# Calculated minimum optical phonon frequency, formation energy and maximum zone-centre phonon frequency without LO shift of crystals that contain selenium

Below are calculated values for 10 crystals that contain selenium. The table gives the minimum optical phonon frequency, formation energy and maximum zone-centre phonon frequency without LO shift, computed with PET-OMat-S in UPET.

| crystal | min. optical phonon at Γ (cm⁻¹) | formation energy (eV/atom) | max. phonon at Γ, no LO shift (cm⁻¹) |
|---|---|---|---|
| SnSeSN2 (I-4m2) | −61 | 0.71 | 602 |
| Sb2As2Te4SeS (Imm2) | −102 | 0.06 | 189 |
| In4Te2SeS (Cm) | −31 | −0.37 | 275 |
| HgPb3Se2S2 (Cm) | 17 | −0.37 | 223 |
| Zn2Be2Te2SeS (P3m1) | 37 | −0.47 | 489 |
| ZnPbSe2 (I4/mcm) | −44 | −0.49 | 209 |
| NaAgSe (P4/nmm) | 50 | −0.62 | 157 |
| CaCdGeSe3 (P-6) | −133 | −0.65 | 169 |
| BaAu2Se2 (I4/mmm) | −69 | −0.65 | 146 |
| SrAg2Se2 (P-3m1) | 44 | −0.88 | 155 |

Across these crystals, the minimum optical phonon frequency says little about the formation energy. NaAgSe has the highest minimum optical phonon frequency in the table, 50 cm⁻¹. CaCdGeSe3 has the lowest, −133 cm⁻¹. A negative phonon frequency in the table is an imaginary one. It indicates that the crystal is not stable in the structure given.